**Mean nearest-neighbour distance and Fermi velocity computed for crystals of space group R3m**

This table holds mean nearest-neighbour distance and Fermi velocity for 11 crystals of space group R3m, each obtained from r2SCAN calculations run in the unnamed code.

```
crystal	mean nearest-neighbour distance (Å)	mean Fermi velocity (×10⁵ m/s)
TiWGe	2.75	3.259
NbVSiC	2.22	3.526
TiMoC	2.10	2.636
NbVCS	2.23	3.088
HfVSiC	2.25	3.678
TaMoN	2.15	3.695
NbVCN	2.11	4.659
ZrMoSiN	2.29	3.150
GaCuTe2	2.57	3.872
ZrRuSiN	2.21	2.931
Hf2PC	2.25	4.086
```

Sorting by mean nearest-neighbour distance gives no recognizable pattern in Fermi velocity. Of all entries, TiWGe reaches the largest mean nearest-neighbour distance (2.75 Å), while TiMoC has the smallest (2.10 Å).